## Table of mean nearest-neighbour distance and band gap for single layers that contain sulfur

For 13 single layers that contain sulfur, the mean nearest-neighbour distance and band gap given below were calculated with LDA using SIESTA 5.4.2.

| crystal | mean nearest-neighbour distance (Å) | band gap (eV) |
|---|---|---|
| PdPtS4 | 2.3635 | 1.15 |
| As2S3 | 2.4023 | 1.01 |
| NbMoS4 | 2.4075 | 0.00 |
| PtSnS4 | 2.4144 | 1.13 |
| ZnIn2S4 | 2.4185 | 0.00 |
| TaMoSeS3 | 2.4309 | 0.00 |
| TiSeS | 2.4352 | 0.00 |
| Pt2TeS | 2.4558 | 0.00 |
| GeSeS | 2.4738 | 0.00 |
| NbSnS4 | 2.4781 | 0.00 |
| Nb2Pt2Te4Se3S | 2.5622 | 0.00 |
| HfSnSe3S | 2.5974 | 0.00 |
| ZrSnTe3S | 2.7370 | 0.00 |

Of the crystals listed, ZrSnTe3S has the largest mean nearest-neighbour distance (2.7370 Å) and PdPtS4 the smallest mean nearest-neighbour distance (2.3635 Å). Crystals with a larger mean nearest-neighbour distance generally have a smaller band gap. Although the mean nearest-neighbour distance of PtSnS4 is larger than that of As2S3 (2.4144 Å against 2.4023 Å), its band gap is larger (1.13 eV against 1.01 eV). The mean nearest-neighbour distance of NbMoS4 (2.4075 Å) is close to that of PtSnS4 (2.4144 Å), while the band gap is 0.00 eV and 1.13 eV respectively.